The table below lists 9 films with (010) faces that contain arsenic with their density of states near the Fermi level, surface energy and work function. All of these values come from r2SCAN calculations run in VASP 6.6.1.

| crystal | crystal structure | film | DOS within 0.2 eV of the Fermi level (states/eV per atom) | surface energy (J/m²) | work function (eV) |
|---|---|---|---|---|---|
| Nb2AsP(010) | Imm2 | 15.3 Å | 0.4 | 2.618 | 4.6 |
| MoAs2(010) | C2/m | 4.9 Å | 0.6 | 1.493 | 4.8 |
| VCrAs2(010) | Pmc2_1 | 18.5 Å | 0.7 | 2.213 | 3.4 |
| ZnAsS(010) | Pnma | 5.5 Å | 0.3 | 0.513 | 5.0 |
| GaNiPdAs(010) | Pmn2_1 | 11.3 Å | 0.5 | 1.338 | 4.9 |
| CuAsS(010) | Pnma | 3.8 Å | 0.2 | 0.418 | 5.1 |
| Nb4As3P(010) | Cm | 5.1 Å | 0.7 | 2.500 | 4.5 |
| MoAsP(010) | Cmc2_1 | 5.7 Å | 0.6 | 1.044 | 4.9 |
| TaAsP(010) | C2/m | 5.0 Å | 0.6 | 1.944 | 4.7 |

If you sort by work function, the density of states near the Fermi level tends to drop as you go along. It is a tendency, not a strict rule. Not every pair fits. For MoAsP(010) the work function is 4.9 eV and for Nb2AsP(010) it is 4.6 eV, so MoAsP(010) is ahead there. Its density of states near the Fermi level, however, is higher: 0.6 states/eV per atom for MoAsP(010), 0.4 states/eV per atom for Nb2AsP(010).